Calculated band gap, ionisation energy and electron affinity for single layers

The table lists the band gap, ionisation energy and electron affinity of 10 single layers, calculated with HSE06@PBE in GPAW. Structural relaxation had been carried out with r2SCAN+rVV10 before the present calculations.

```
crystal,band gap (eV),ionisation energy (eV),electron affinity (eV)
BN,5.641,6.62,0.98
TlF,4.450,6.56,2.11
PbBr2,3.607,7.56,3.95
SiC,3.377,5.50,2.12
GeO,3.331,6.35,3.02
WS2,2.351,5.89,3.54
MoSe2,1.939,5.41,3.47
PbPTe3,1.577,5.38,3.80
BiSb5Te6Se3,1.077,5.22,4.15
Ge2Sb2S5,0.968,5.68,4.71
```

A larger electron affinity is, in most cases, accompanied by a smaller band gap. The trend does not hold for PbBr2 and MoSe2. Although the electron affinity of PbBr2 is larger (3.95 eV compared with 3.47 eV), its band gap is larger, at 3.607 eV against 1.939 eV. The band gap spans from 0.968 eV for Ge2Sb2S5 to 5.641 eV for BN.